### Crystals of space group Pmmm that contain nitrogen: density and lattice parameter a

This covers 11 crystals of space group Pmmm that contain nitrogen. The density and lattice parameter a in the table were all obtained from PET-OMat-S calculations in UPET 0.3.1.

\begin{tabular}{lrr}
\hline
crystal & density (g/cm³) & a (Å) \\
\hline
YScAlN3 & 4.8 & 3.1764 \\
YGa3N4 & 6.6 & 3.1280 \\
Ti2NbN3 & 6.3 & 3.0531 \\
Y3Sc4InN8 & 5.4 & 3.3352 \\
Y3Sc4GaN8 & 5.2 & 3.3000 \\
YIn3N4 & 7.5 & 3.3713 \\
YAl2InN4 & 5.6 & 3.2055 \\
Y3Sc4AlN8 & 4.9 & 3.2812 \\
YScAl2N4 & 4.5 & 3.1522 \\
Sc2AlInN4 & 5.3 & 3.1335 \\
YAl2N3 & 4.7 & 3.0913 \\
\hline
\end{tabular}

There's no clear trend linking the density to the lattice parameter a among these crystals. The largest lattice parameter a here belongs to YIn3N4, at 3.3713 Å. The smallest lattice parameter a belongs to Ti2NbN3, at 3.0531 Å. Down one group of the periodic table, Y3Sc4AlN8 3.2812 Å, Y3Sc4GaN8 3.3000 Å, Y3Sc4InN8 3.3352 Å, the lattice parameter a climbs at each step.